**Crystals of the Cu3Au type: calculated mean nearest-neighbour distance, elastic constant C11 and shear modulus**

For 7 crystals of the Cu3Au type, the mean nearest-neighbour distance, elastic constant C11 and shear modulus given below were obtained from LDA calculations performed with Quantum ESPRESSO.

| crystal | mean nearest-neighbour distance (Å) | C11 (GPa) | shear modulus (GPa) |
|---|---|---|---|
| Mg3Sb | 3.1215 | 68 | 20 |
| AgMo3 | 2.7717 | 324 | 103 |
| ScPt3 | 2.7707 | 362 | 117 |
| ScPd3 | 2.7606 | 255 | 78 |
| NbIr3 | 2.7291 | 596 | 230 |
| TiIr3 | 2.6934 | 511 | 195 |
| NiMo3 | 2.6875 | 335 | 93 |

The shear modulus ranges from 20 GPa for Mg3Sb to 230 GPa for NbIr3. For most of the crystals, a higher elastic constant C11 goes together with a higher shear modulus. Not all crystals follow this pattern. The elastic constant C11 is higher for NiMo3 (335 GPa) than for AgMo3 (324 GPa), whereas the shear modulus of NiMo3 (93 GPa) is lower than that of AgMo3 (103 GPa).